Calculated formation energy, band gap and volume per atom for crystals of space group P-6m2

We calculated formation energy, band gap and volume per atom for 13 crystals of space group P-6m2 with SCAN, running GPAW. The values follow.

```
crystal,formation energy (eV/atom),band gap (eV),volume per atom (Å³)
CaCdAsI,-0.7220,0.0,34.361
KSr2AsBr2,-1.8290,0.9,33.988
TaRuGe,-0.4465,0.0,15.023
NbRuGe,-0.5051,0.0,15.151
SiGe,0.0375,0.5,21.287
KSr2AsI2,-1.6467,1.3,38.149
TiMoN2,-1.1446,0.0,9.803
RuMoGe,-0.2047,0.0,14.321
VRuGe,-0.3351,0.0,13.813
TaNbC2,-0.5420,0.0,11.028
ZrMoN2,-1.0305,0.0,11.047
CaCdAsCl,-1.2474,0.2,28.338
Y2Se2S,-1.9910,1.2,29.615
```

Of all entries, KSr2AsI2 has the largest volume per atom (38.149 Å³) and TiMoN2 the smallest (9.803 Å³). As a rule, though not in every case, the crystals with a larger band gap also have a larger volume per atom. The tendency fails for SiGe and CaCdAsI: band gap 0.5 eV against 0.0 eV, volume per atom 21.287 Å³ against 34.361 Å³. The crystal with the larger band gap, SiGe, has the smaller volume per atom. The 4 crystals that contain arsenic have a mean volume per atom of 33.709 Å³, the others one of 15.676 Å³. In the series VRuGe 13.813 Å³, NbRuGe 15.151 Å³, TaRuGe 15.023 Å³, one element moves down its group, and the volume per atom does not change in one direction.

These calculations do not show whether all of these crystals can be made, and some exist only on paper.